### Table of densities of states near the Fermi level for crystals of space group Pmm2

LDA calculations in Elk 10.4.9 give the densities of states near the Fermi level of the 16 crystals of space group Pmm2 listed here. Before these calculations, all structures had been relaxed with PBEsol. The formula alone fixes the mean atomic mass, so it is not a result of the calculations.

| crystal | DOS within 0.2 eV of the Fermi level (states/eV per atom) | mean atomic mass (u) |
|---|---|---|
| GaInAsN | 0.24 | 68.4 |
| WMoN2 | 0.51 | 77.0 |
| NbMoN2 | 0.39 | 54.2 |
| TaNbSi2 | 0.39 | 82.5 |
| ZrTaGe2 | 0.50 | 104.4 |
| NbVN2 | 0.14 | 43.0 |
| Ti2W2Si3Ge | 0.42 | 77.5 |
| TaRuP2 | 0.47 | 86.0 |
| Li2TiTa | 0.69 | 60.7 |
| SnGeSiC | 0.27 | 57.9 |
| Ta2W2Si3Ge | 0.53 | 110.8 |
| Ti3NbSi2C2 | 0.66 | 39.6 |
| Ag3Sb | 0.27 | 111.3 |
| AlCd3Ni3As | 0.37 | 76.9 |
| TaNbP2 | 0.19 | 84.0 |
| Li2ScTa | 0.77 | 59.9 |

At 0.77 states/eV per atom, the density of states near the Fermi level of Li2ScTa is the highest in the table. At 0.14 states/eV per atom, that of NbVN2 is the lowest. Here the mean atomic mass says little about the density of states near the Fermi level.

The 3 crystals that contain titanium have a mean density of states near the Fermi level of 0.59 states/eV per atom, the others one of 0.39 states/eV per atom. Ta2W2Si3Ge and Ag3Sb have nearly the same mean atomic mass, 110.8 u and 111.3 u, but clearly different densities of states near the Fermi level, 0.53 states/eV per atom and 0.27 states/eV per atom.